# Comparison of Poisson's ratio and transverse speed of sound across crystals that contain silicon

Calculations with MACE-MPA-0 in MACE 0.3.16 gave the Poisson's ratio and transverse speed of sound of the 13 crystals that contain silicon shown below.

| crystal | structure | Poisson's ratio | transverse speed of sound (km/s) |
|---|---|---|---|
| Pt3Ir5Si4 | P3m1 | 0.35 | 2.0 |
| Ta3SiC4 | P-43m | 0.37 | 2.2 |
| Ba6SiGeO10 | I-42m | 0.30 | 2.5 |
| CoPt3Si4 | I4mm | 0.34 | 2.5 |
| TiPtRu2Si4 | Pm | 0.31 | 3.0 |
| TaSiSb | P4/nmm | 0.26 | 3.1 |
| HfSiN2O | Cm | 0.25 | 3.2 |
| Si10GePb | Cm | 0.28 | 3.3 |
| ZrHfSiN4 | I2_12_12_1 | 0.30 | 3.3 |
| Mg2SiSnN4 | Aem2 | 0.28 | 4.0 |
| FeSi | P2_13 | 0.22 | 4.4 |
| NbMo2Si5Ge | Cm | 0.21 | 4.8 |
| TiSi2SnO8 | Pmmm | 0.26 | 5.0 |

Of all entries, TiSi2SnO8 has the highest transverse speed of sound, at 5.0 km/s. Pt3Ir5Si4 has the lowest, at 2.0 km/s. Crystals with a higher transverse speed of sound tend to have a lower Poisson's ratio. The trend does not hold for Mg2SiSnN4 against HfSiN2O. Although Mg2SiSnN4 has a higher transverse speed of sound, 4.0 km/s compared with 3.2 km/s, its Poisson's ratio of 0.28 is higher than the 0.25 of HfSiN2O. Crystals that contain platinum, 3 in number, show a mean transverse speed of sound of 2.5 km/s, while the others show 3.6 km/s.